# Mean nearest-neighbour distance, minimum optical phonon frequency, maximum zone-centre phonon frequency without LO shift and band gap for a set of crystals that contain strontium

The following table collects the calculated mean nearest-neighbour distance, minimum optical phonon frequency, maximum zone-centre phonon frequency without LO shift and band gap of 10 crystals that contain strontium. The calculations were carried out in VASP 6.6.1 at the PBEsol level.

```
crystal	mean nearest-neighbour distance (Å)	min. optical phonon at Γ (cm⁻¹)	max. phonon at Γ, no LO shift (cm⁻¹)	band gap (eV)
Sr2SiCN4 (C2/m)	1.700	104.09	2009.5	1.459
Sr2TiGeO6 (Fm-3m)	2.068	44.05	810.5	2.777
Sr2VAlO6 (Fm-3m)	2.043	110.03	801.6	1.236
Sr2ScVO6 (I4/m)	2.040	36.85	800.6	1.408
Ba2SrWO6 (R-3)	2.127	36.07	799.9	2.975
SrLiAlF6 (P312)	1.908	94.32	582.4	7.393
SrLi3GaTe4 (P-43m)	2.759	40.77	368.8	0.813
NaSr2SiI (P4mm)	3.018	42.21	278.6	0.000
Sr2Si (Pnma)	3.167	61.75	230.6	0.252
SrCaHg2 (Heusler)	3.316	49.40	152.2	0.000
```

The mean nearest-neighbour distance ranges from 1.700 Å for Sr2SiCN4 to 3.316 Å for SrCaHg2. The maximum zone-centre phonon frequency without LO shift and the mean nearest-neighbour distance tend to move in opposite directions across the table. The tendency does not hold for Sr2TiGeO6 and SrLiAlF6. With a maximum zone-centre phonon frequency without LO shift of 810.5 cm⁻¹, Sr2TiGeO6 exceeds SrLiAlF6 (582.4 cm⁻¹), but the mean nearest-neighbour distance of Sr2TiGeO6, 2.068 Å, is larger than that of SrLiAlF6, 1.908 Å.